**Table of density and volume per atom for crystals of space group Imm2**

Using SevenNet at the SevenNet-l3i5+D3(BJ) level, we calculated the density and volume per atom of 10 crystals of space group Imm2. The results are tabulated below. The mean atomic mass column is taken from the formula rather than from the calculations.

```
crystal      density (g/cm³)  volume per atom (Å³)  mean atomic mass (u)
AlIn6Sb3As4              5.4                30.397                 98.63
AlIn2SbAs2               5.1                28.739                 88.04
Mg5TeSe3S                3.3                26.341                 51.81
BaSrZr2O6                5.7                14.625                 50.34
BaSrTi2O6                5.5                12.577                 41.67
AlGaInN3                 5.6                12.437                 42.26
MgZn2O3                  4.7                12.067                 33.84
YScAlN3                  4.9                11.511                 33.81
Si3Sn3N8                 6.0                10.879                 39.46
Si2GeSnO8                5.6                 9.362                 31.29
```

- On the whole, the mean atomic mass tends to rise with the volume per atom.
- For BaSrTi2O6 and AlGaInN3 the pattern is reversed: BaSrTi2O6 has the larger volume per atom (12.577 Å³ vs 12.437 Å³) but the lower mean atomic mass (41.67 u vs 42.26 u).
- For the 3 entries that contain indium, the mean volume per atom comes to 23.858 Å³. For all other entries it is 13.909 Å³.